**Mean nearest-neighbour distances of crystals that contain gallium**

For 15 crystals that contain gallium, the mean nearest-neighbour distances are given in the following table. The values were obtained from calculations with PET-OMAD-S in UPET. The mean atomic mass is not calculated in the same way as the other columns. It is obtained from the formula alone.

| crystal | structure | mean nearest-neighbour distance (Å) | mean atomic mass (u) |
|---|---|---|---|
| GaInSb2 | P-4m2 | 2.705 | 107 |
| Mg2GaAgTe4 | I-42m | 2.689 | 92 |
| SrCaGa8 | Cmmm | 2.685 | 69 |
| RbGaCuAs2 | P-4m2 | 2.663 | 74 |
| Ga2Au | antifluorite | 2.633 | 112 |
| GaIr | Pnma | 2.535 | 131 |
| AlGa2Sb2P | P3m1 | 2.501 | 73 |
| Ga3InAs4 | Pmm2 | 2.475 | 78 |
| AlGaTlP3 | Imm2 | 2.407 | 66 |
| Sc3Al3Ga2P8 | Cmm2 | 2.404 | 38 |
| Ga2AsP | Ima2 | 2.380 | 61 |
| Al3Ga4P7 | R3m | 2.359 | 41 |
| AlGaCu2S4 | I-4 | 2.273 | 44 |
| YGa5N6 | P-3m1 | 2.156 | 43 |
| ScV2GaO8 | P-1 | 1.803 | 29 |

- The largest mean nearest-neighbour distance in the table is found for GaInSb2 (2.705 Å), and the smallest mean nearest-neighbour distance for ScV2GaO8 (1.803 Å).
- A larger mean nearest-neighbour distance mostly goes with a higher mean atomic mass in this table, but not in every case.
- The trend does not hold everywhere. Compared with GaIr, Mg2GaAgTe4 has a larger mean nearest-neighbour distance (2.689 Å against 2.535 Å), but its mean atomic mass is lower (92 u against 131 u).
- The mean nearest-neighbour distance of GaIr (2.535 Å) is close to that of AlGa2Sb2P (2.501 Å). Their mean atomic mass, however, differs clearly, with 131 u for GaIr against 73 u for AlGa2Sb2P.